For 9 crystals of space group I4/mmm, the volume per atom, c-axis phonon-limited resistivity at 300 K and electron mean free path at 300 K were calculated with PBEsol, using the unnamed code. The results are collected in the table that follows. The column for mean atomic mass stands apart from the others, since it is obtained from the formula alone.

| crystal | volume per atom (Å³) | c-axis phonon-limited resistivity at 300 K (μΩ cm) | electron mean free path at 300 K (nm) | mean atomic mass (u) |
|---|---|---|---|---|
| TiTa2C3 | 10.634 | 14.1 | 6.10 | 74.3 |
| V3Cu2 | 12.334 | 50.1 | 3.67 | 56.0 |
| Hf4CN2 | 13.310 | 29.6 | 3.93 | 107.7 |
| CuRuW2 | 14.048 | 96.3 | 3.35 | 133.1 |
| Al4Cu | 14.927 | 5.8 | 15.73 | 34.3 |
| Nb3Cu2 | 15.300 | 23.0 | 6.20 | 81.2 |
| Ta3Cu2 | 15.306 | 40.5 | 5.75 | 134.0 |
| Nb7W | 17.225 | 18.5 | 3.56 | 104.3 |
| SrAg2Ge2 | 20.847 | 8.2 | 12.71 | 89.7 |

The spread in electron mean free path at 300 K is bounded by CuRuW2, at 3.35 nm, and Al4Cu, at 15.73 nm. The table points to an inverse tendency: the c-axis phonon-limited resistivity at 300 K mostly declines as the electron mean free path at 300 K grows.

The tendency does not hold everywhere. For Ta3Cu2, the electron mean free path at 300 K is 5.75 nm, above the 3.56 nm of Nb7W, but the c-axis phonon-limited resistivity at 300 K of Ta3Cu2, 40.5 μΩ cm, is higher than that of Nb7W, 18.5 μΩ cm. The electron mean free path at 300 K shows no uniform trend in the series V3Cu2 3.67 nm, Nb3Cu2 6.20 nm, Ta3Cu2 5.75 nm, even though only one element descends through its group.